**Calculated elastic constant C44, band gap and bulk modulus, crystals of space group P3m1**

This table holds elastic constant C44, band gap and bulk modulus of 10 crystals of space group P3m1. None of it is measured. I calculated everything with PBE in Quantum ESPRESSO. The mean atomic mass is not computed. I derived it from the formula.

| crystal | C44 (GPa) | band gap (eV) | mean atomic mass (u) | bulk modulus (GPa) |
|---|---|---|---|---|
| LiAgF2 | 8.70 | 1.66 | 38 | 44 |
| Hg4Te3Se | 10.43 | 0.00 | 158 | 36 |
| LaLuSO2 | 11.06 | 2.68 | 76 | 41 |
| MgHgO2 | 14.32 | 0.00 | 64 | 90 |
| Zn4Te3Se | 18.92 | 0.59 | 90 | 46 |
| Zn3Te2Se | 20.69 | 0.54 | 88 | 47 |
| GaIn2As3 | 24.72 | 0.00 | 87 | 51 |
| MgMnO2 | 33.38 | 0.00 | 28 | 115 |
| TiSi3C4 | 47.66 | 1.03 | 23 | 192 |
| ScAlIn2N4 | 51.06 | 0.94 | 45 | 139 |

- Crystals with a higher elastic constant C44 mostly have a higher bulk modulus too.
- Compare Zn3Te2Se and MgHgO2. The elastic constant C44 of Zn3Te2Se is higher (20.69 GPa against 14.32 GPa), but its bulk modulus, 47 GPa, is lower than that of MgHgO2, 90 GPa.
- The bulk modulus is highest for TiSi3C4, with 192 GPa, and lowest for Hg4Te3Se, with 36 GPa.
- 3 crystals contain selenium. Their bulk modulus averages 43 GPa, against 96 GPa for the remaining ones.

Measured band gaps are usually larger than those from PBE.